**Table of density and band gap for crystals of four elements**

Below are 10 crystals of four elements. For each one, unnamed-code calculations at the PBEsol level give the density and band gap shown.

| crystal | density (g/cm³) | band gap (eV) |
|---|---|---|
| LaFePO (P4/nmm) | 6.36 | 0.0 |
| Cu2ZnSnSe4 (I-42m) | 5.75 | 0.0 |
| CuBiSeO (P4/nmm) | 9.04 | 0.3 |
| Cs2BrCl6F (Fm-3m) | 3.68 | 0.9 |
| Ti4Hg3PbO12 (Im-3) | 8.66 | 1.6 |
| AlZnInO4 (R3m) | 5.74 | 1.8 |
| BaSrTi2O6 (P4/mmm) | 5.70 | 1.8 |
| MgInGaO4 (R3m) | 5.55 | 2.1 |
| HgC2S2N2 (C2/m) | 3.66 | 2.2 |
| CsLiWO4 (I-4) | 4.53 | 4.8 |

The density is highest for CuBiSeO, at 9.04 g/cm³, and lowest for HgC2S2N2, at 3.66 g/cm³. In general, a higher density goes with a smaller band gap in this table. AlZnInO4 and Cs2BrCl6F go against the tendency. The density of AlZnInO4 is higher (5.74 g/cm³, compared with 3.68 g/cm³), and still its band gap is larger: 1.8 eV compared with 0.9 eV. If you average the density over the 7 crystals that contain oxygen, you get 6.51 g/cm³. For the remaining crystals you get 4.36 g/cm³.